Calculated formation energy and minimum direct gap of crystals of space group R3m

For 7 crystals of space group R3m, the table gives the formation energy and minimum direct gap obtained from PBEsol calculations in SIESTA 5.4.2.

| crystal | formation energy (eV/atom) | minimum direct gap (eV) |
|---|---|---|
| GePb4Te4Se | -0.356 | 0.5 |
| Sn4TeS7 | -0.417 | 0.3 |
| AlGaAsP | -0.417 | 1.2 |
| MgZn4PbS6 | -0.757 | 1.3 |
| Mg4Zn4Se3S5 | -0.995 | 1.9 |
| MgCdS2 | -1.104 | 2.0 |
| LuGaO3 | -2.404 | 1.3 |

Taken over the whole table, a lower formation energy is mostly found together with a larger minimum direct gap. With a minimum direct gap of 1.9 eV, Mg4Zn4Se3S5 exceeds LuGaO3 (1.3 eV) in this respect, yet the formation energy of Mg4Zn4Se3S5, -0.995 eV/atom, is higher than that of LuGaO3, -2.404 eV/atom. Among these crystals, GePb4Te4Se has the highest formation energy, at -0.356 eV/atom, while LuGaO3 has the lowest, at -2.404 eV/atom.